Comparison of crystals of space group P4/nmm by elastic constant C33 and elastic constant C13

The table lists elastic constant C33 and elastic constant C13 for 9 crystals of space group P4/nmm, calculated with PET-MAD-S 1.6 in UPET 0.3.1.

```json
[
  {"crystal": "NaMgP", "C33 (GPa)": 95.1, "C13 (GPa)": 22.16},
  {"crystal": "NaMgSb", "C33 (GPa)": 62.3, "C13 (GPa)": 15.53},
  {"crystal": "TaPdGe", "C33 (GPa)": 316.9, "C13 (GPa)": 109.27},
  {"crystal": "NaMgAs", "C33 (GPa)": 75.0, "C13 (GPa)": 18.56},
  {"crystal": "InAlN2", "C33 (GPa)": 279.0, "C13 (GPa)": 135.63},
  {"crystal": "LaGaPd2Sb", "C33 (GPa)": 118.0, "C13 (GPa)": 76.50},
  {"crystal": "NaMgBi", "C33 (GPa)": 54.2, "C13 (GPa)": 15.41},
  {"crystal": "VPdGe", "C33 (GPa)": 313.1, "C13 (GPa)": 95.87},
  {"crystal": "WSiGe", "C33 (GPa)": 409.0, "C13 (GPa)": 87.71}
]
```

- The elastic constant C13 is highest for InAlN2, at 135.63 GPa, and lowest for NaMgBi, at 15.41 GPa.
- Across the table, elastic constants C33 and elastic constants C13 mostly rise together.
- Compare WSiGe with InAlN2: the elastic constant C33 of WSiGe is higher at 409.0 GPa (against 279.0 GPa), but its elastic constant C13 of 87.71 GPa is lower than the 135.63 GPa of InAlN2.